Computed densities of states near the Fermi level across crystals of space group Cm

I run WC calculations in GPAW 26.7.0 for 8 crystals of space group Cm, and the table shows the resulting densities of states near the Fermi level. The structures come from an earlier relaxation with PBE, not with the method used here. Unlike the other columns, the mean atomic mass follows directly from the formula.

<table>
<tr><th>crystal</th><th>DOS within 0.2 eV of the Fermi level (states/eV per atom)</th><th>mean atomic mass (u)</th></tr>
<tr><td>Ni3Au2Sn2</td><td>0.7</td><td>115</td></tr>
<tr><td>In2Ni3Au2</td><td>0.6</td><td>114</td></tr>
<tr><td>Zr3HfC2N2</td><td>0.3</td><td>63</td></tr>
<tr><td>Si3GeC6</td><td>0.2</td><td>23</td></tr>
<tr><td>GePb3C6</td><td>0.3</td><td>77</td></tr>
<tr><td>Ni3Au2Sb2</td><td>0.6</td><td>116</td></tr>
<tr><td>Al3Co2Ag</td><td>0.5</td><td>51</td></tr>
<tr><td>GeSn3C6</td><td>0.2</td><td>50</td></tr>
</table>

The mean atomic mass hardly separates Al3Co2Ag (51 u) from GeSn3C6 (50 u), while the density of states near the Fermi level does: 0.5 states/eV per atom for Al3Co2Ag, 0.2 states/eV per atom for GeSn3C6. I see a tendency for the density of states near the Fermi level to be higher in crystals whose mean atomic mass is higher.

Compare GePb3C6 with Al3Co2Ag. The mean atomic mass is 77 u for GePb3C6 and 51 u for Al3Co2Ag. The density of states near the Fermi level is 0.3 states/eV per atom and 0.5 states/eV per atom. So GePb3C6 has the higher mean atomic mass and yet the lower density of states near the Fermi level. Averaged over the crystals that contain carbon, 4 in all, the density of states near the Fermi level is 0.2 states/eV per atom. For the rest it is 0.6 states/eV per atom.